## A table of density of states near the Fermi level and work function for films that contain nickel

Here we look at 10 films that contain nickel. For each one, the table gives the density of states near the Fermi level and work function as calculated with LDA using SIESTA. One detail to keep in mind is that the crystal structures were relaxed with r2SCAN before these calculations were made.

| crystal | crystal structure | film | DOS within 0.2 eV of the Fermi level (states/eV per atom) | work function (eV) |
|---|---|---|---|---|
| NiRuSi(10-10) | P-62m | 17.3 Å | 1.1 | 5.1 |
| GaNiPdAs(010) | Pmn2_1 | 11.3 Å | 0.5 | 5.0 |
| CoNiSiGe(110) | Pmm2 | 4.4 Å | 1.0 | 5.0 |
| NiSi(010) | Pmmn | 9.8 Å | 0.4 | 4.9 |
| FeCo4Ni4(001) | I4/mmm | 6.9 Å | 1.4 | 4.7 |
| ZnNi(110) | P4/mmm | 7.5 Å | 0.5 | 4.5 |
| Ni2SiGe(010) | Pmc2_1 | 5.6 Å | 0.6 | 4.4 |
| Ni3Sn4(001) | C2/m | 10.0 Å | 0.6 | 4.3 |
| NiH(110) | rock salt | 6.5 Å | 0.7 | 4.3 |
| HfNiGe2(100) | Pmn2_1 | 7.8 Å | 0.6 | 4.3 |

In this set of crystals, the density of states near the Fermi level does not tell us much about the work function. The two show no clear connection. The 4 crystals that contain silicon have a mean work function of 4.8 eV. For the others, the mean is 4.5 eV.